For 13 crystals of four elements, the effective electron mass and minimum direct gap were calculated with PBEsol using CP2K, and the results are collected below. The geometries come from a prior relaxation with HSE06. The mean atomic mass is not a calculated result but follows from the chemical formula.

| crystal | structure | electron mass (mₑ) | mean atomic mass (u) | minimum direct gap (eV) |
|---|---|---|---|---|
| ZnCd4Te4Se | I-4m2 | 0.047 | 110.44 | 0.5 |
| SrAlGaSe4 | P4/nbm | 0.319 | 71.46 | 1.9 |
| Ba3Zr2PbO9 | P-3m1 | 0.621 | 63.04 | 3.3 |
| Ba3Zr2HfO9 | P-3m1 | 0.451 | 61.13 | 3.5 |
| HfCd4SiO8 | P2/m | 0.208 | 56.01 | 1.2 |
| LuAl2BiO6 | P4/mmm | 0.393 | 53.39 | 3.0 |
| Ba3Zr2TiO9 | P-3m1 | 0.553 | 52.42 | 2.7 |
| Cd4SiSnO8 | P2/m | 0.152 | 51.74 | 0.7 |
| Cd4SiGeO8 | P2/m | 0.161 | 48.45 | 0.7 |
| LaLuAl2O6 | P4/mmm | 0.429 | 46.38 | 3.3 |
| Zn2GeSnO6 | R3 | 0.202 | 41.81 | 2.0 |
| LuYAl2O6 | P4/mmm | 0.431 | 41.38 | 3.1 |
| Zn2SiSnO6 | R3 | 0.250 | 37.35 | 2.5 |

Across the table, a larger effective electron mass and a larger minimum direct gap generally occur together. Compared with LaLuAl2O6, Ba3Zr2TiO9 has a larger effective electron mass (0.553 mₑ versus 0.429 mₑ) and yet a smaller minimum direct gap (2.7 eV versus 3.3 eV). A mean minimum direct gap of 0.8 eV holds for the 4 crystals that contain cadmium, compared with 2.8 eV for the remaining ones. The minimum direct gap is largest for Ba3Zr2HfO9, at 3.5 eV, and smallest for ZnCd4Te4Se, at 0.5 eV.